### The maximum zone-centre phonon frequency without LO shift, density and elastic constant C13 of crystals that contain tungsten

This table holds calculated maximum zone-centre phonon frequency without LO shift, density and elastic constant C13 for 12 crystals that contain tungsten. The method was SevenNet-0, run in SevenNet 0.13.0. The mean atomic mass is not a calculated result. It follows from the formula.

| crystal | max. phonon at Γ, no LO shift (cm⁻¹) | mean atomic mass (u) | density (g/cm³) | C13 (GPa) |
|---|---|---|---|---|
| RuW (WC type) | 174 | 142.5 | 15.6 | 249.3 |
| Fe8W3Mo (P3m1) | 421 | 91.2 | 12.5 | 209.4 |
| TiCo3Rh3W (P-4m2) | 199 | 89.7 | 11.3 | 183.0 |
| K3NaW2O6 (P-3) | 824 | 50.3 | 4.0 | 14.4 |
| Ti2CrWN4 (P-3m1) | 743 | 48.4 | 8.4 | 300.7 |
| HfWC (P3m1) | 528 | 124.8 | 14.4 | 199.1 |
| WSi2 (I4/mmm) | 339 | 80.0 | 9.7 | 180.2 |
| NaNbWO6 (R3) | 954 | 44.0 | 5.5 | 54.1 |
| CoWSi4 (P4/mmm) | 396 | 59.2 | 6.9 | 181.5 |
| Co6WMo (P-6m2) | 281 | 79.2 | 11.4 | 196.6 |
| CrW2MoN4 (P3m1) | 639 | 71.5 | 11.9 | 238.8 |
| TaW2Mo2 (I4/mmm) | 185 | 148.1 | 14.8 | 215.3 |

For Ti2CrWN4, the elastic constant C13 is 300.7 GPa. No other crystal here reaches that. At the other end stands K3NaW2O6, with 14.4 GPa. Where the elastic constant C13 is higher, the density is mostly higher too. Check Ti2CrWN4 and HfWC for yourself. Ti2CrWN4 has the higher elastic constant C13 (300.7 GPa, against 199.1 GPa for HfWC), yet its density (8.4 g/cm³) is lower than that of HfWC (14.4 g/cm³).